# Distance to the site's neighbours and change in volume per atom, computed for point defects in crystals that contain tungsten

This table lists distance to the site's neighbours and change in volume per atom for 17 point defects in crystals that contain tungsten, all calculated with PET-OMat-S+D3(BJ) in UPET.

| crystal | crystal structure | defect | mean distance to neighbours (Å) | change in volume (%) |
|---|---|---|---|---|
| WMoTeS3 | P3m1 | P-doped, cell of 24 atoms | 2.4603 | −1.208 |
| WSe2 | P6_3/mmc | 12.5% V, −0.5% biaxial strain in the (0001) plane | 2.4842 | −0.851 |
| WMo3Se3S5 | Pm | As-doped, cell of 24 atoms | 2.5674 | −0.778 |
| W3MoSe6S2 | Pm | As-doped, cell of 24 atoms | 2.5671 | −0.261 |
| W3MoSe8 | Pmm2 | As-doped, cell of 24 atoms | 2.5649 | −0.253 |
| W4Se5S3 | P3m1 | 16.7% As | 2.6015 | 0.180 |
| WMo3Se4S4 | P3m1 | Ta-doped, cell of 36 atoms | 2.5528 | 0.392 |
| WMoTe2Se2 | P3m1 | Nb-doped, cell of 24 atoms | 2.6702 | 0.486 |
| HfWO5 | Cc | Nb-doped, cell of 28 atoms | 2.0257 | 0.543 |
| WMo2Se3S3 | Cm | Sb-doped, cell of 27 atoms | 2.7498 | 0.573 |
| WMoS4 | P-3m1 | In-doped, cell of 48 atoms | 2.5358 | 1.443 |
| WMoSeS3 | P3m1 | 3.7% Bi | 2.8199 | 1.736 |
| W2TeS3 | P-3m1 | 8.33% In | 2.5830 | 2.146 |
| WS2 | P6_3/mmc | 25% Br, +2.4% biaxial strain in the (0001) plane | 2.6984 | 2.672 |
| W4Se3S5 | Cm | 12.5% Sb | 2.6698 | 3.065 |
| W2TeSe3 | Pmn2_1 | 16.7% I | 2.7960 | 3.316 |
| W2SeS3 | P3m1 | Bi-doped, cell of 24 atoms | 2.7250 | 4.544 |

The range of change in volume per atom runs from −1.208 % for P-doped WMoTeS3 up to 4.544 % for Bi-doped W2SeS3. Roughly speaking, crystals with a larger distance to the site's neighbours tend to have a larger change in volume per atom too. It doesn't hold for As-doped WMo3Se3S5 compared with Nb-doped HfWO5. Its distance to the site's neighbours is larger (2.5674 Å against 2.0257 Å), yet its change in volume per atom, at −0.778 %, is smaller than that of Nb-doped HfWO5, at 0.543 %. As-doped WMo3Se3S5 and W2TeS3 with 8.33% In have nearly the same distance to the site's neighbours, 2.5674 Å and 2.5830 Å, but their change in volume per atom differs clearly: −0.778 % against 2.146 %. The 9 crystals that contain molybdenum have a mean change in volume per atom of 0.237 %, the rest 1.952 %.